## Crystals of space group Cm compared by formation energy and mean nearest-neighbour distance

UPET 0.3.1 calculations at the PET-MAD-S 1.6 level gave the formation energy and mean nearest-neighbour distance of 12 crystals of space group Cm shown in the table.

```
crystal         formation energy (eV/atom)  mean nearest-neighbour distance (Å)
AlGa3B2P6                           −0.367                               2.1319
AlGa2AsP2                           −0.557                               2.3786
AlInP2                              −0.529                               2.4168
Al3SbAsP                            −0.497                               2.4459
AlInBSb3                             0.067                               2.4488
Ge7Sn3                               0.056                               2.5346
AlIn3Sb2P2                          −0.299                               2.5409
Mg6SbAs3                            −0.681                               2.6721
Al2GaCd3Sb3Te3                      −0.395                               2.7065
Sc2Sn2Te4Se                         −0.932                               2.8630
La3AgAu3Sn4                         −0.756                               2.9146
Bi3Sb5                              −0.001                               2.9382
```

AlInBSb3 has the highest formation energy (0.067 eV/atom) and Sc2Sn2Te4Se the lowest (−0.932 eV/atom). The values show no clear connection between formation energy and mean nearest-neighbour distance. Not all of these crystals are necessarily possible to make, and this is not shown by calculations of this kind. Some exist only on paper.